The table lists the ionisation energy and energy above the bulk of 17 single layers that contain iodine. All values were calculated with PBE+D3(BJ) in VASP 6.6.1.

```
crystal   ionisation energy (eV)  energy above the bulk (J/m²)
Sb2S2IBr                    5.64                         0.481
Li4I2O                      5.99                         0.405
LiIO4                       8.49                         0.375
CuI                         4.70                         0.329
LaIO                        6.53                         0.320
BiIO                        6.26                         0.308
IO3                         8.05                         0.303
NiI2                        5.11                         0.281
CrI2                        4.45                         0.281
NaGeI3                      5.98                         0.279
TiCrI6                      4.76                         0.274
AlCuI4                      4.71                         0.258
Y2GeI2                      4.50                         0.257
InAgI4                      5.55                         0.242
MgI2                        6.34                         0.215
CdGeI4                      5.88                         0.215
PbI2                        6.33                         0.196
```

Of all entries, the ionisation energy of LiIO4 is highest (8.49 eV). That of CrI2 is lowest (4.45 eV). A clear link between ionisation energy and energy above the bulk is not seen here. Nearly equal ionisation energy does not mean equal energy above the bulk here. Sb2S2IBr has 5.64 eV and 0.481 J/m². InAgI4 has 5.55 eV and 0.242 J/m².